## Calculated density and shear modulus of crystals of space group I4/mmm that contain oxygen

This table contains calculated density and shear modulus for 10 crystals of space group I4/mmm that contain oxygen. Method: PBEsol. Program: unnamed code.

```
crystal        density (g/cm³)  shear modulus (GPa)
Ba4ZrHfPb2O12              7.9                   83
Ba3In2O6                   6.5                   38
Ca4Bi2O                    5.5                   32
Ba8As4H2O                  5.3                   20
Sr3Al2O6                   4.9                   74
Ba2Ca3As2O2                4.4                   29
Sr2Ti2P2OF2                4.3                   49
KAgO                       4.2                   14
KCuO                       3.4                   15
KLiO                       1.8                   10
```

Crystals with a higher shear modulus tend to have a higher density. An exception is Sr2Ti2P2OF2: its shear modulus is higher than that of Ba8As4H2O (49 GPa against 20 GPa), but its density is lower (4.3 g/cm³ against 5.3 g/cm³). Likewise, Sr3Al2O6 has a higher shear modulus than Ba3In2O6 (74 GPa and 38 GPa), but a lower density (4.9 g/cm³ and 6.5 g/cm³). Averaged over the 3 crystals that contain potassium, the density is 3.1 g/cm³. Over the others it is 5.5 g/cm³. KLiO has the lowest density in the table, at 1.8 g/cm³. The highest density, 7.9 g/cm³, is found for Ba4ZrHfPb2O12.